The numbers below are calculated, not measured. They give lattice parameter a and density for 11 crystals of space group P1, from PBE+D3(BJ) runs in CP2K. The mean atomic mass follows from the formula alone. The calculations don't give it.

\begin{tabular}{lrrr}
\hline
crystal & a (Å) & mean atomic mass (u) & density (g/cm³) \\
\hline
SiO2 & 4.9152 & 20 & 1.95 \\
MgZn3Si4N8 & 5.0388 & 28 & 4.42 \\
Si2GeSnO8 & 5.0828 & 31 & 3.17 \\
K4Zn3CdO6 & 6.0435 & 40 & 4.16 \\
Zn4SiGeSn2N8 & 5.3352 & 44 & 6.00 \\
K4ZnCd3O6 & 6.3341 & 47 & 4.39 \\
AlGaIn2P4 & 7.7099 & 56 & 4.08 \\
AlGaIn8As4P6 & 7.2418 & 75 & 4.85 \\
In5AsP3N & 7.0374 & 76 & 5.22 \\
GeSnSe3S & 5.6302 & 77 & 4.64 \\
CdAg2GeSe4 & 7.2565 & 90 & 5.64 \\
\hline
\end{tabular}

There is a rough trend. A larger lattice parameter a mostly comes with a higher mean atomic mass. The trend breaks for AlGaIn2P4 and GeSnSe3S. Their lattice parameters a are 7.7099 Å and 5.6302 Å, their mean atomic masses 56 u and 77 u. So AlGaIn2P4 has the larger lattice parameter a but a lower mean atomic mass. Of these crystals, 4 contain silicon. Their mean lattice parameter a is 5.0930 Å, against 6.7505 Å for the rest. AlGaIn2P4 has the largest lattice parameter a, at 7.7099 Å. SiO2 has the smallest, at 4.9152 Å. Keep in mind that some of these crystals exist only on paper. The calculations do not tell us whether all of them can be made.